The table below gives the densities of states near the Fermi level of 12 crystals that contain oxygen, calculated with PBEsol in the unnamed plane-wave code. Mean atomic masses are taken from the formulae and do not come from the calculations.

| crystal | mean atomic mass (u) | DOS within 0.2 eV of the Fermi level (states/eV per atom) |
|---|---|---|
| TaSn2BiO6 (P4/mmm) | 72.33 | 0.244 |
| Ba2MoO4 (I4/mmm) | 62.09 | 0.402 |
| LiOsSn2O6 (Fm-3m) | 53.06 | 0.289 |
| InCuO2 (R3m) | 52.59 | 0.382 |
| SrLaNb2O6 (I-42m) | 50.83 | 0.355 |
| BaMnO3 (cubic perovskite) | 48.05 | 0.318 |
| LaYFe2O6 (P-3m1) | 43.55 | 0.485 |
| Sr2MnMoO6 (Fm-3m) | 42.21 | 0.259 |
| WSiO5 (Amm2) | 41.70 | 0.146 |
| NbO2 (P4_2/mnm) | 41.63 | 0.496 |
| Co3TeO6 (R3) | 40.04 | 0.921 |
| LiOsSi2O6 (Fm-3m) | 34.93 | 0.278 |

Within this set of crystals, the mean atomic mass cannot be read off from the density of states near the Fermi level. Of the crystals listed, Co3TeO6 has the highest density of states near the Fermi level (0.921 states/eV per atom) and WSiO5 the lowest density of states near the Fermi level (0.146 states/eV per atom).

The calculations do not indicate whether all the crystals can be prepared, and some have so far existed only on paper.